# Crystals of space group P4/mmm: minimum direct gaps

The following table covers 15 crystals of space group P4/mmm. Their minimum direct gaps are not measured values but results of LDA calculations that I carried out with FLEUR. The geometry of each crystal comes from a prior relaxation with PBEsol. The mean atomic mass follows directly from the formula and does not depend on the calculations.

| crystal | minimum direct gap (eV) | mean atomic mass (u) |
|---|---|---|
| SrPbO2 | 0.2 | 81.70 |
| ScNbSn2O6 | 1.1 | 47.13 |
| K2PdBr4 | 1.1 | 72.03 |
| RbPbI2Br | 1.2 | 125.27 |
| Sr2ZrPbO6 | 1.2 | 56.97 |
| Cs2TaNbO6 | 1.3 | 63.57 |
| ScNbPb2O6 | 1.4 | 64.83 |
| Cs2PdBr4 | 1.4 | 98.84 |
| BaTi2SnO6 | 1.5 | 44.78 |
| GaAlN2 | 2.1 | 31.18 |
| SrCaSn2O6 | 2.4 | 46.11 |
| YScAl2O6 | 2.5 | 28.38 |
| MgZnO2 | 2.9 | 30.42 |
| SrCaZr2O6 | 3.5 | 40.61 |
| Mg5ZnO6 | 3.7 | 23.57 |

Among these crystals, the minimum direct gap reaches its maximum of 3.7 eV for Mg5ZnO6 and its minimum of 0.2 eV for SrPbO2. Where one crystal has a larger minimum direct gap than another, its mean atomic mass is in most cases lower. Cs2PdBr4 does not fit this tendency: its minimum direct gap is larger than that of ScNbSn2O6 (1.4 eV against 1.1 eV), yet its mean atomic mass is higher (98.84 u against 47.13 u). The 4 crystals that contain lead have a mean minimum direct gap of 1.0 eV, and the others one of 2.1 eV.